## Computed product of resistivity and mean free path and basal-plane Drude plasma energy for a set of crystals of two elements

With FLEUR MaX-R8.1, the product of resistivity and mean free path and basal-plane Drude plasma energy were computed at the PBE level for 8 crystals of two elements, which are collected in the following table.

| crystal | structure | resistivity × mean free path (×10⁻¹⁶ Ω m²) | basal-plane Drude plasma energy (eV) |
|---|---|---|---|
| CdAg | WC type | 8.9 | 8.766 |
| CuPt | P4/mmm | 6.9 | 6.774 |
| PdRu | R-3m | 4.9 | 7.232 |
| AgAu | P4/mmm | 9.3 | 8.511 |
| AgPt | P4/mmm | 8.7 | 7.426 |
| PtIr | P4/mmm | 4.0 | 8.145 |
| AuPt | P4/mmm | 7.8 | 6.946 |
| ZnPt | P4/mmm | 10.8 | 6.583 |

From these values, no systematic dependence of the product of resistivity and mean free path on the basal-plane Drude plasma energy can be identified. Averaged over the 3 crystals that contain silver, the product of resistivity and mean free path is 9.0 ×10⁻¹⁶ Ω m². For the other crystals the average is 6.9 ×10⁻¹⁶ Ω m². No monotonic trend of the product of resistivity and mean free path is found along the series CuPt 6.9 ×10⁻¹⁶ Ω m², AgPt 8.7 ×10⁻¹⁶ Ω m², AuPt 7.8 ×10⁻¹⁶ Ω m², although only a single element is replaced by the next one down its group.